Here are 12 films with (10-10) faces with their mean nearest-neighbour distance, ionisation energy and minimum direct gap, all calculated with PBE in GPAW 26.7.0.

| crystal | crystal structure | film | mean nearest-neighbour distance (Å) | ionisation energy (eV) | minimum direct gap (eV) |
|---|---|---|---|---|---|
| CdTe(10-10) | wurtzite | 4.0 Å | 2.786 | 5.37 | 1.71 |
| HgTe(10-10) | P3_221 | 6.9 Å | 2.746 | 4.82 | 0.77 |
| GaSb(10-10) | wurtzite | 7.6 Å | 2.649 | 4.59 | 0.71 |
| CuI(10-10) | wurtzite | 3.7 Å | 2.550 | 4.66 | 1.72 |
| InP(10-10) | wurtzite | 7.3 Å | 2.519 | 5.22 | 1.17 |
| NaS(10-10) | P-62m | 11.1 Å | 2.474 | 3.78 | 1.07 |
| AlP(10-10) | wurtzite | 10.1 Å | 2.337 | 5.70 | 1.95 |
| ZnS(10-10) | wurtzite | 6.7 Å | 2.272 | 6.02 | 2.34 |
| CuCl(10-10) | wurtzite | 6.6 Å | 2.271 | 5.19 | 1.16 |
| BP(10-10) | wurtzite | 16.6 Å | 1.937 | 4.92 | 1.39 |
| ScAl3O6(10-10) | P-3m1 | 5.4 Å | 1.845 | 6.44 | 3.08 |
| BN(10-10) | wurtzite | 13.3 Å | 1.524 | 6.46 | 4.65 |

Crystals with a higher ionisation energy mostly have a larger minimum direct gap as well, though not without exception. Compare InP(10-10) with CuI(10-10). The ionisation energy is 5.22 eV for InP(10-10) and 4.66 eV for CuI(10-10). The minimum direct gap is 1.17 eV and 1.72 eV. So InP(10-10) has the higher ionisation energy and yet the smaller minimum direct gap. NaS(10-10) has the lowest ionisation energy, 3.78 eV, and BN(10-10) the highest, 6.46 eV.